Density of states near the Fermi level, distance to the site's neighbours and change in volume per atom across point defects in crystals that contain palladium

Using VASP 6.6.1 with r2SCAN, we calculated the density of states near the Fermi level, distance to the site's neighbours and change in volume per atom of 7 point defects in crystals that contain palladium. The table summarises these values.

```json
[
  {"crystal": "Ti2Pd3", "crystal structure": "Cmcm", "defect": "16.7% Ag", "DOS within 0.4 eV of the Fermi level (states/eV per atom)": 0.8, "mean distance to neighbours (Å)": 2.87, "change in volume (%)": 1.9},
  {"crystal": "InPd5P", "crystal structure": "P4/mmm", "defect": "16.7% As", "DOS within 0.4 eV of the Fermi level (states/eV per atom)": 0.2, "mean distance to neighbours (Å)": 2.48, "change in volume (%)": 0.7},
  {"crystal": "PdTe", "crystal structure": "NiAs type", "defect": "6.25% Bi", "DOS within 0.4 eV of the Fermi level (states/eV per atom)": 0.5, "mean distance to neighbours (Å)": 3.05, "change in volume (%)": 3.6},
  {"crystal": "PdPt2IrSi4", "crystal structure": "Pm", "defect": "12.5% Ge", "DOS within 0.4 eV of the Fermi level (states/eV per atom)": 0.2, "mean distance to neighbours (Å)": 2.63, "change in volume (%)": 1.2},
  {"crystal": "Pd", "crystal structure": "fcc", "defect": "1.85% Ta", "DOS within 0.4 eV of the Fermi level (states/eV per atom)": 1.6, "mean distance to neighbours (Å)": 2.73, "change in volume (%)": 0.1},
  {"crystal": "Pd4Pt2Si3", "crystal structure": "Amm2", "defect": "16.7% Sb", "DOS within 0.4 eV of the Fermi level (states/eV per atom)": 0.2, "mean distance to neighbours (Å)": 2.65, "change in volume (%)": 5.1},
  {"crystal": "NiPdSi2", "crystal structure": "Pmc2_1", "defect": "25% Li", "DOS within 0.4 eV of the Fermi level (states/eV per atom)": 0.3, "mean distance to neighbours (Å)": 2.61, "change in volume (%)": -0.6}
]
```

Crystals with a higher density of states near the Fermi level mostly have a larger distance to the site's neighbours as well, although this is a tendency rather than a strict rule. Not every pair follows this. Although Pd with 1.85% Ta has a higher density of states near the Fermi level than PdTe with 6.25% Bi (1.6 states/eV per atom against 0.5 states/eV per atom), its distance to the site's neighbours is smaller (2.73 Å against 3.05 Å). NiPdSi2 with 25% Li and Pd4Pt2Si3 with 16.7% Sb form a further exception. The density of states near the Fermi level of NiPdSi2 with 25% Li is higher (0.3 states/eV per atom against 0.2 states/eV per atom for Pd4Pt2Si3 with 16.7% Sb), while the distance to the site's neighbours of NiPdSi2 with 25% Li is smaller, with 2.61 Å against 2.65 Å.